## Crystals that contain germanium, formation energy and elastic constant C33

For 11 crystals that contain germanium I computed the formation energy and elastic constant C33 using MACE-MPA-0 as implemented in MACE 0.3.16. The values are collected below.

| crystal | formation energy (eV/atom) | C33 (GPa) |
|---|---|---|
| HfNbGe2O8 (P422) | -2.4532 | 419.9 |
| TiCd2GeO6 (R3) | -1.9841 | 200.9 |
| PdIrGe (P4/nmm) | -0.2645 | 220.1 |
| LaGeB12 (P4/mmm) | -0.1258 | 365.5 |
| VWGe4 (P4/mmm) | -0.0414 | 277.2 |
| SiGe3 (P-4m2) | 0.0093 | 116.2 |
| SiGe (P3m1) | 0.0198 | 163.4 |
| ScRe6Ge6 (P6/mmm) | 0.0766 | 397.7 |
| Ge3Sn7Pb2 (P3m1) | 0.0976 | 58.5 |
| HfGe2Sn (R3m) | 0.2837 | 67.0 |
| GePb9 (R3m) | 0.2979 | 39.3 |

There is a tendency for the formation energy to be lower in crystals whose elastic constant C33 is higher, but it does not hold for every pair. Compare ScRe6Ge6 with TiCd2GeO6: the first has the higher elastic constant C33 (397.7 GPa against 200.9 GPa) and still the higher formation energy (0.0766 eV/atom against -1.9841 eV/atom).